For 17 crystals of three elements, the table lists mean nearest-neighbour distance and formation energy. These are calculated values, obtained with LDA in ABINIT.

```
crystal      structure  mean nearest-neighbour distance (Å)  formation energy (eV/atom)
CdAgSb    half-Heusler                               2.8060                      0.0082
In4SbAs3         I-42m                               2.6311                     -0.1658
YCu2Pb         Heusler                               2.8479                     -0.2172
GeSeS             P3m1                               2.4552                     -0.2267
InNiSn    half-Heusler                               2.6299                     -0.2406
LiCdP     half-Heusler                               2.5823                     -0.5022
InBN2            I-42d                               1.7343                     -0.6064
AlGa5N6           P3m1                               1.9122                     -0.9849
BaCu2O2       I4_1/amd                               1.9551                     -1.5180
CdGeO3             R-3                               1.9336                     -1.7656
Li2TeO3             Cc                               1.9123                     -1.7759
AlIn3O6             R3                               1.9722                     -2.2355
AlGa3O6             R3                               1.8847                     -2.5213
AlGaO3             R3c                               1.8628                     -2.8384
TiSi3O8            R3m                               1.6126                     -3.1427
ZrSiO4          I4_1/a                               1.7217                     -3.5248
Hf3SiO8           Immm                               1.8877                     -3.6503
```

YCu2Pb has the largest mean nearest-neighbour distance in the table, at 2.8479 Å, and TiSi3O8 the smallest, at 1.6126 Å. On the whole, crystals with a larger mean nearest-neighbour distance also have a higher formation energy, though not without exceptions. AlIn3O6 has a larger mean nearest-neighbour distance than InBN2 (1.9722 Å against 1.7343 Å), but its formation energy, -2.2355 eV/atom, is lower than that of InBN2, -0.6064 eV/atom. Compare AlGa5N6 and AlGa3O6: nearly equal in mean nearest-neighbour distance (1.9122 Å, 1.8847 Å), yet clearly apart in formation energy (-0.9849 eV/atom, -2.5213 eV/atom).